**Table of c-axis Drude plasma energy, elastic constant C33 and heat capacity at 300 K for crystals of space group P4/mmm**

The table below lists the c-axis Drude plasma energy, elastic constant C33 and heat capacity at 300 K of 9 crystals of space group P4/mmm, calculated with PBEsol in VASP.

| crystal | c-axis Drude plasma energy (eV) | C33 (GPa) | isobaric heat capacity at 300 K (J/(K·mol of atoms)) |
|---|---|---|---|
| NbCo2Rh | 4.979 | 405.4 | 24.1 |
| Zr2CN | 6.359 | 541.3 | 19.5 |
| TaW2Mo | 7.067 | 486.8 | 24.0 |
| AlCuPt2 | 4.920 | 281.1 | 24.0 |
| IrRu | 9.911 | 618.5 | 24.6 |
| TaCo2Rh | 4.764 | 409.8 | 24.2 |
| Al2CoRu | 4.821 | 343.5 | 22.5 |
| TaCo2Ag | 2.268 | 316.8 | 24.1 |
| SrAgO2 | 0.730 | 138.8 | 23.0 |

Crystals with a higher c-axis Drude plasma energy tend to have a higher elastic constant C33 as well, although the relation is not strict. Against this tendency, AlCuPt2 has a higher c-axis Drude plasma energy than TaCo2Rh (4.920 eV and 4.764 eV) but a lower elastic constant C33 (281.1 GPa and 409.8 GPa).